### Crystals with the rock-salt structure: Young's modulus, density, mean nearest-neighbour distance and bulk modulus

This table covers 7 crystals with the rock-salt structure. Its columns give the Young's modulus, density, mean nearest-neighbour distance and bulk modulus. The numbers come from PW91 calculations run in GPAW.

```
crystal  Young's modulus (GPa)  density (g/cm³)  mean nearest-neighbour distance (Å)  bulk modulus (GPa)
NaH                         45             1.42                               2.4133                  23
SnTe                        68             6.26                               3.1970                  41
NaF                         76             2.73                               2.3375                  48
SnSe                        76             5.93                               3.0244                  50
SnS                         80             5.05                               2.9159                  56
YSe                         86             5.83                               2.8801                  80
MgO                        283             3.49                               2.1240                 152
```

The bulk modulus and the Young's modulus tend to move together. Where the bulk modulus is higher, the Young's modulus is usually higher too. A few crystals may not follow this. Which crystal has the highest Young's modulus? The answer is MgO, with 283 GPa. The lowest Young's modulus is found for NaH, with 45 GPa. Follow the Young's modulus along SnS 80 GPa, SnSe 76 GPa, SnTe 68 GPa. It decreases each time the changing element moves one row down its group.